Calculated shear modulus, elastic constant C33, elastic constant C12 and Poisson's ratio of crystals of three elements

We calculated the shear modulus, elastic constant C33, elastic constant C12 and Poisson's ratio of 11 crystals of three elements with SevenNet-l3i5, using SevenNet, and collected the results in the table below.

\begin{tabular}{lrrrr}
\hline
crystal & shear modulus (GPa) & C33 (GPa) & C12 (GPa) & Poisson's ratio \\
\hline
Si7PbC8 (P3m1) & 106.5 & 378 & 140.93 & 0.2717 \\
SrSb2O6 (P-31m) & 44.4 & 98 & 95.83 & 0.2870 \\
TaNbC2 (P-6m2) & 139.6 & 757 & 193.64 & 0.2963 \\
Mg4SiGe (P4/mmm) & 24.5 & 90 & 39.49 & 0.3106 \\
CsBiF4 (R-3m) & 15.7 & 71 & 45.01 & 0.3400 \\
Fe2Co3Pt3 (P4mm) & 76.9 & 232 & 218.55 & 0.3444 \\
Al7Co4Ni3 (P3m1) & 41.8 & 247 & 114.24 & 0.3655 \\
Al3CuPt (P-3m1) & 32.5 & 236 & 102.01 & 0.3804 \\
AgAu2Pd (P-6m2) & 29.0 & 216 & 125.88 & 0.4063 \\
PdIrGe (P4/nmm) & 18.0 & 297 & 100.02 & 0.4391 \\
Cu3AuO2 (R-3m) & 2.8 & 87 & 105.68 & 0.4824 \\
\hline
\end{tabular}

The Poisson's ratio is highest for Cu3AuO2 (0.4824) and lowest for Si7PbC8 (0.2717). The Poisson's ratio and the shear modulus mostly move in opposite directions here. A crystal with a higher Poisson's ratio usually has a lower shear modulus.

The trend does not hold for Al7Co4Ni3 and Mg4SiGe. The Poisson's ratio is 0.3655 for Al7Co4Ni3 and 0.3106 for Mg4SiGe, while the shear modulus is 41.8 GPa for Al7Co4Ni3, which is higher than the 24.5 GPa of Mg4SiGe. Likewise, Al3CuPt has a higher Poisson's ratio than CsBiF4 (0.3804 vs. 0.3400) but a shear modulus that is higher (32.5 GPa vs. 15.7 GPa). A good pair to compare is CsBiF4 and Fe2Co3Pt3. Their Poisson's ratios are close, at 0.3400 and 0.3444, while their shear moduli are well apart, at 15.7 GPa and 76.9 GPa.